For 19 point defects in crystals that contain carbon, the density of states near the Fermi level and substitution energy were calculated with PBE, using VASP, and the results are collected in the following table.

```
crystal     crystal structure                                                               defect  DOS within 0.4 eV of the Fermi level (states/eV per atom)  substitution energy (eV)
HfTi2CN2               I4/mmm                                           Sn-doped, cell of 30 atoms                                                        0.3                       5.7
NbWCN                    P3m1                                           Sn-doped, cell of 36 atoms                                                        0.3                       4.9
Hf2Ti2C3N                R-3m                                           Mn-doped, cell of 32 atoms                                                        0.2                       2.8
LiC6                   P6/mmm                                            O-doped, cell of 28 atoms                                                        0.1                       2.0
TaSi5C6                  P3m1                                            B-doped, cell of 48 atoms                                                        0.2                       1.8
TaSiC2                 P6_3mc                                            B-doped, cell of 32 atoms                                                        0.3                       1.7
NbMo3C2N2                P3m1  P-doped, +1.2% biaxial strain in the (0001) plane, cell of 32 atoms                                                        0.3                       1.6
TaNb2C3                 P-3m1                                            W-doped, cell of 24 atoms                                                        0.3                       1.6
Ta5NbC6                  P2/m                                           Mo-doped, cell of 24 atoms                                                        0.3                       1.5
Si4Ge3C                 P-43m                                           Bi-doped, cell of 32 atoms                                                        0.2                       1.4
Ti5C2N3                  C2/m                                            V-doped, cell of 30 atoms                                                        0.3                       1.0
Hf5NbCN5                 P3m1                                           Zr-doped, cell of 36 atoms                                                        0.3                       0.1
NbC                    I4/mmm   B-doped, +1.6% biaxial strain in the (001) plane, cell of 32 atoms                                                        0.4                       0.1
TiNb3Mo2C3               P3m1                                           Ta-doped, cell of 36 atoms                                                        0.5                       0.0
HfTiSiC                Pmc2_1                                            S-doped, cell of 32 atoms                                                        0.4                      -0.3
TaSi3C4                  P3m1                                            V-doped, cell of 32 atoms                                                        0.2                      -0.3
Ta4C3                     R3m                                            N-doped, cell of 28 atoms                                                        0.3                      -0.6
Si5C                     P3m1                                            N-doped, cell of 24 atoms                                                        0.2                      -0.9
Zr2CN                  P4/mmm                                            O-doped, cell of 32 atoms                                                        0.3                      -1.8
```

No clear relation between the substitution energy and the density of states near the Fermi level can be seen in this table. The highest substitution energy in the table is found for Sn-doped HfTi2CN2, at 5.7 eV, and the lowest substitution energy for O-doped Zr2CN, at -1.8 eV.

Each defect is neutral, and its energy is calculated for atoms exchanged with the pure elements.